Here are Young's modulus, bulk modulus and minimum optical phonon frequency for 16 crystals that contain palladium. None of these are measured. They were calculated with PET-OMat-S in UPET 0.3.1.

```
crystal,structure,Young's modulus (GPa),bulk modulus (GPa),min. optical phonon at Γ (cm⁻¹)
Mn2CoNi12Pd,I4/mmm,222.90,182,124
Co3Ni2Pd2,I4mm,207.20,182,82
Co3PdSi4,Pm,211.55,175,132
MnFe2PdPt2,P4/mmm,183.13,163,60
Ni2PdIrSi2Ge2,Pm,166.07,151,91
Al2GaPd2Pt,Cmmm,104.36,151,41
TiPdSi2,P2_1/m,112.88,138,82
NiPdSiGe,Pmn2_1,133.12,136,94
Fe2CoNi3Pd2,Pmm2,201.97,134,119
Ni2PdSi4Ge,Pm,97.66,127,52
FeNiPd2,P2/m,217.65,121,74
Fe2PdRu,Pmmm,214.00,120,104
Al7Pd3,Im-3m,109.98,109,60
AuPd3Sn4,C2/m,51.12,88,51
NiPdSn2,P2_1/m,74.63,88,66
Al3CdPd2,Fmm2,46.07,87,77
```

The highest minimum optical phonon frequency in the table belongs to Co3PdSi4. The lowest belongs to Al2GaPd2Pt. Compare minimum optical phonon frequency and Young's modulus. In most cases, the crystal with the higher minimum optical phonon frequency also has the higher Young's modulus. Compare NiPdSiGe with FeNiPd2. NiPdSiGe has the higher minimum optical phonon frequency: 94 cm⁻¹ against 74 cm⁻¹. Its Young's modulus is lower, though: 133.12 GPa against 217.65 GPa. Compare also Al3CdPd2 with Al2GaPd2Pt. The minimum optical phonon frequency is higher for Al3CdPd2 (77 cm⁻¹) than for Al2GaPd2Pt (41 cm⁻¹). The Young's modulus of Al3CdPd2 (46.07 GPa) is nevertheless lower than that of Al2GaPd2Pt (104.36 GPa). The mean minimum optical phonon frequency is 114 cm⁻¹ for the 4 crystals that contain cobalt, and 71 cm⁻¹ for the others.